## Crystals of four elements: calculated effective hole mass, band gap and effective electron mass

For 16 crystals of four elements, the effective hole mass, band gap and effective electron mass listed here were calculated with PBE+D3(BJ), using GPAW. Before these calculations, the structures were relaxed with another method, PBE. The mean atomic mass in the table is not a result of the calculations but follows from the formula.

```
crystal	structure	hole mass (mₑ)	band gap (eV)	mean atomic mass (u)	electron mass (mₑ)
AlGaIn2S6	R3	0.7	0.66	52	0.089
AlCuAsBr	I2_12_12_1	0.7	1.02	61	0.173
AlInSbP	Cm	0.1	0.42	74	0.062
MgZnCdS3	P3m1	0.5	1.69	50	0.185
GaIn2BiO6	R3	2.1	1.61	60	0.591
AlGaIn2O6	Cm	2.9	1.38	42	0.210
Zn2CdHgS4	P3m1	0.3	0.71	72	0.108
LiAgI2O6	P3	1.8	1.99	46	1.087
NaMgBO3	C2/c	1.6	3.65	18	0.465
Sr6BiSbN2	Fm-3m	0.2	0.32	88	0.191
Si2GeSnO8	Pm	1.5	1.79	31	0.298
Be2SiGeAs4	I-4	0.2	0.61	52	0.303
MgZn2CdSe4	P-42m	0.3	1.21	73	0.108
Zn3CdSe2S2	Fmm2	0.3	1.18	66	0.115
SrAlInS4	Ama2	1.0	2.72	51	0.364
CdSi2SnO7	C2	1.9	2.61	36	0.358
```

Between AlInSbP and AlGaIn2O6 lies the full spread in effective hole mass, from 0.1 mₑ to 2.9 mₑ. As a rule, the effective hole mass tends to be smaller where the mean atomic mass is higher. For GaIn2BiO6, the mean atomic mass of 60 u exceeds the 50 u of MgZnCdS3, yet its effective hole mass is larger, 2.1 mₑ against 0.5 mₑ, contrary to the trend. For AlCuAsBr and GaIn2BiO6, the mean atomic mass is close (61 u and 60 u), whereas the effective hole mass is not (0.7 mₑ and 2.1 mₑ).